The table lists 14 crystals of space group P4/nmm with their minimum optical phonon frequency, density and mean nearest-neighbour distance, calculated with MACE-MPA-0 in MACE. Values of mean atomic mass follow directly from the chemical formula.

| crystal | min. optical phonon at Γ (cm⁻¹) | density (g/cm³) | mean nearest-neighbour distance (Å) | mean atomic mass (u) |
|---|---|---|---|---|
| MnWAs | 44.10 | 12.22 | 2.48 | 104.57 |
| TiAg | 85.10 | 7.49 | 2.81 | 77.87 |
| CeAsP | −73.69 | 6.32 | 2.82 | 82.01 |
| Pd2IrRuGe2 | −25.95 | 11.43 | 2.45 | 108.56 |
| TaRuGe | 73.24 | 11.81 | 2.55 | 118.22 |
| NbPtSiP | −89.53 | 9.41 | 2.61 | 86.76 |
| TiVN | 162.05 | 5.67 | 2.00 | 37.61 |
| ScCuP2 | −116.22 | 4.70 | 2.52 | 42.61 |
| HfSiS | 95.58 | 7.98 | 2.60 | 79.55 |
| ZnCuO2 | −91.34 | 5.16 | 1.97 | 40.23 |
| NaSnP | −46.78 | 3.45 | 2.79 | 57.56 |
| YScN2 | 104.40 | 5.06 | 2.27 | 40.47 |
| LiGdSO | 40.83 | 5.38 | 2.35 | 53.06 |
| NbAu | 43.56 | 13.17 | 2.87 | 144.94 |

The mean atomic mass and the density tend to increase together. NaSnP and TiVN run against this. NaSnP has the higher mean atomic mass (57.56 u against 37.61 u), but its density, 3.45 g/cm³, is lower than the 5.67 g/cm³ of TiVN. NaSnP is less dense than TiVN even though its atoms are heavier. The reason is the larger volume per atom of NaSnP, 27.68 Å³, compared with 11.01 Å³ for TiVN. Density is mean atomic mass over volume per atom.

A negative value in the phonon frequency table is to be read as an imaginary frequency. This means the structure is not stable as given. Whether each of these crystals can actually be made is not established by such calculations, and some are known only on paper.